## Table of maximum atomic spin moment and volume per atom for crystals that contain manganese

This table gives maximum atomic spin moment and volume per atom for 9 crystals that contain manganese. None of these values are measured. They come from WC calculations carried out in Quantum ESPRESSO.

```
crystal                max. spin moment of an atom (μB)  volume per atom (Å³)
MnCoNiRu (Pmmm)                                    2.17                 11.30
MnNi3 (Cu3Au type)                                 3.02                 10.81
MnNi (CsCl type)                                   3.36                 11.85
MnNi2Sn (Heusler)                                  3.50                 13.38
MnNiSb (half-Heusler)                              3.56                 16.50
MnPt (CsCl type)                                   3.83                 14.64
MnCuSb (half-Heusler)                              3.84                 17.89
MnPdSb (half-Heusler)                              3.87                 19.27
MnAu (CsCl type)                                   3.88                 15.87
```

Looking at the volume per atom column, the largest value is 19.27 Å³ for MnPdSb and the smallest is 10.81 Å³ for MnNi3. The maximum atomic spin moment and the volume per atom tend to go together in this table: a larger maximum atomic spin moment usually comes with a larger volume per atom.

The trend does not hold for MnAu and MnCuSb. The maximum atomic spin moment is 3.88 μB for MnAu and 3.84 μB for MnCuSb, while the volume per atom is 15.87 Å³ and 17.89 Å³ respectively, so the volume per atom of MnAu is smaller. MnPt and MnPdSb have nearly the same maximum atomic spin moment (3.83 μB and 3.87 μB) but clearly different volumes per atom: 14.64 Å³ and 19.27 Å³. The mean volume per atom is 17.89 Å³ for the 3 crystals that contain antimony and 12.97 Å³ for all others.